# Crystals of space group Cm that contain nitrogen: band gap, effective electron mass and density

Calculations with PBE, performed in VASP, provide the band gap, effective electron mass and density of 11 crystals of space group Cm that contain nitrogen, which are shown in the table.

```
crystal       band gap (eV)  electron mass (mₑ)  density (g/cm³)
Al5GaN6               3.570                0.28             3.69
Sc2Ga3BN6             2.129                0.31             4.77
KAgN2O4               2.122                3.81             2.61
Sc3Al3Ga2N8           1.526                0.72             4.83
YAl3P3N               1.233                0.49             2.90
ScAlGa2In2N6          1.195                0.17             5.42
Ga2B2PN3              1.046                0.32             4.68
Sc2AlGaN4             1.020                0.41             4.83
ScGa3In2N6            0.983                0.14             5.76
Y2Sc3Al3N8            0.941                0.46             4.52
Al3GaIn4N8            0.712                0.13             5.61
```

The largest effective electron mass in the table belongs to KAgN2O4 (3.81 mₑ), while Al3GaIn4N8 has the smallest (0.13 mₑ). In general, the effective electron mass is smaller where the density is higher, with some exceptions. The comparison of Sc3Al3Ga2N8 with Al5GaN6 runs against this pattern. Although Sc3Al3Ga2N8 has a higher density (4.83 g/cm³ versus 3.69 g/cm³), its effective electron mass of 0.72 mₑ is larger than that of Al5GaN6 (0.28 mₑ). The mean effective electron mass is 0.31 mₑ among the 8 crystals that contain gallium and 1.59 mₑ among those that do not.